**Volume per atom, maximum zone-centre phonon frequency without LO shift and density for a set of crystals that contain nitrogen**

Here are the volume per atom, maximum zone-centre phonon frequency without LO shift and density I calculated for 13 crystals that contain nitrogen, using PET-OMAD-S as implemented in UPET.

```
crystal     structure  volume per atom (Å³)  max. phonon at Γ, no LO shift (cm⁻¹)  density (g/cm³)
HfMoN2           C2/m                  10.8                                   603            11.64
YScBN3           I4mm                  11.6                                  1067             4.44
Ti2VMoN2         Imm2                  11.6                                   692             6.44
Y2AlGa2N5       I-4m2                  13.5                                   672             5.08
Ti2N             R-3m                  12.1                                   617             5.01
SrN2           I4/mmm                  14.7                                  1554             4.35
Sc3AlInN5         R3m                  10.9                                   675             5.30
MgSnN2            R3m                  14.1                                   660             5.05
GaB2SbN2           Cm                  15.1                                  1178             4.41
TaMo3N4         P-3m1                  10.0                                   614            10.89
Zr2Hf2TiN5       I4mm                  11.2                                   636             9.75
Ba3BiN          Pm-3m                  33.0                                   106             6.40
Ge5SnN8            Pm                  13.0                                   901             5.42
```

HfMoN2 comes out with the highest density in the table (11.64 g/cm³), and SrN2 with the lowest density (4.35 g/cm³). The maximum zone-centre phonon frequency without LO shift tends to move opposite to the density, in the sense that crystals whose density is higher mostly have a lower maximum zone-centre phonon frequency without LO shift. Ti2VMoN2 and Ti2N go against the trend. With a density of 6.44 g/cm³, Ti2VMoN2 lies above Ti2N at 5.01 g/cm³, while its maximum zone-centre phonon frequency without LO shift is higher, at 692 cm⁻¹ against 617 cm⁻¹. The same happens with Ge5SnN8 and MgSnN2. At 5.42 g/cm³, Ge5SnN8 has a higher density than MgSnN2 (5.05 g/cm³), but its maximum zone-centre phonon frequency without LO shift (901 cm⁻¹) is still higher than that of MgSnN2 (660 cm⁻¹). A similar density does not guarantee a similar maximum zone-centre phonon frequency without LO shift: Ti2VMoN2 and Ba3BiN have densities of 6.44 g/cm³ and 6.40 g/cm³ but maximum zone-centre phonon frequencies without LO shift of 692 cm⁻¹ and 106 cm⁻¹. Averaged over the 3 crystals that contain molybdenum, the density is 9.66 g/cm³, compared with 5.52 g/cm³ for the rest.